## Calculated distance to the site's neighbours and change in volume per atom for point defects in crystals that contain arsenic

This table holds calculated values of the distance to the site's neighbours and change in volume per atom for 19 point defects in crystals that contain arsenic. The calculations were done in MACE 0.3.16 at the MACE-MPA-0 level.

```
crystal      crystal structure                                                              defect  mean distance to neighbours (Å)  change in volume (%)
Al2In3Sb4As                 Cm                                          Si-doped, cell of 30 atoms                             2.59                −1.729
Ga3As2P                   Pmm2                                           S-doped, cell of 24 atoms                             2.50                −0.781
In3AsP2                   P3m1                                                              25% Ge                             2.66                 1.828
CaCo2As2                I4/mmm                                                              25% Ge                             2.34                −1.591
Ga4InAs4P                   Cm                                                            12.5% Zn                             2.45                 0.231
SbAsTe2Se                   C2                                           I-doped, cell of 30 atoms                             3.40                 5.710
Cs2SiAs2                  Ibam                                                            12.5% Sn                             2.62                 2.848
GaInAsP                   P3m1                                          Zn-doped, cell of 36 atoms                             2.50                 0.143
GaInAs2                    R3m                      25% Zn, −1% biaxial strain in the (0001) plane                             2.47                −1.468
Ga7Sb3As4                   R3                                           N-doped, cell of 28 atoms                             2.07                −4.716
Ga2In3As2P3                R3m                                                            11.1% Si                             2.56                 0.358
KAs4ClO6                P6/mmm                                          Ge-doped, cell of 36 atoms                             1.85                −0.590
RuAs2                     Pnnm                                          Rh-doped, cell of 24 atoms                             2.49                 0.171
In4As2PN                    Cm                                           S-doped, cell of 32 atoms                             2.73                 3.479
AlInAs2                    R3m                                                            7.14% Sn                             2.71                 1.730
GaAl3As4                    Cm                                          Mg-doped, cell of 32 atoms                             2.60                 1.753
Ga2SbAs                  P-4m2                   12.5% Sn, +2.4% biaxial strain in the (001) plane                             2.64                 0.167
AlInAsP                    R3m  Si-doped, +3% biaxial strain in the (0001) plane, cell of 28 atoms                             2.55                 0.534
SrCo2As2                I4/mmm                                          Cu-doped, cell of 25 atoms                             2.42                 0.637
```

Among these crystals, I-doped SbAsTe2Se has the largest distance to the site's neighbours, at 3.40 Å, and Ge-doped KAs4ClO6 the smallest distance to the site's neighbours, at 1.85 Å. Crystals with a larger change in volume per atom mostly have a larger distance to the site's neighbours as well, although this is a tendency rather than a strict rule. An exception appears with Cu-doped SrCo2As2 and Si-doped Al2In3Sb4As. The distance to the site's neighbours of Cu-doped SrCo2As2 is smaller (2.42 Å, against 2.59 Å for Si-doped Al2In3Sb4As), even though Cu-doped SrCo2As2 has the larger change in volume per atom (0.637 %, against −1.729 %).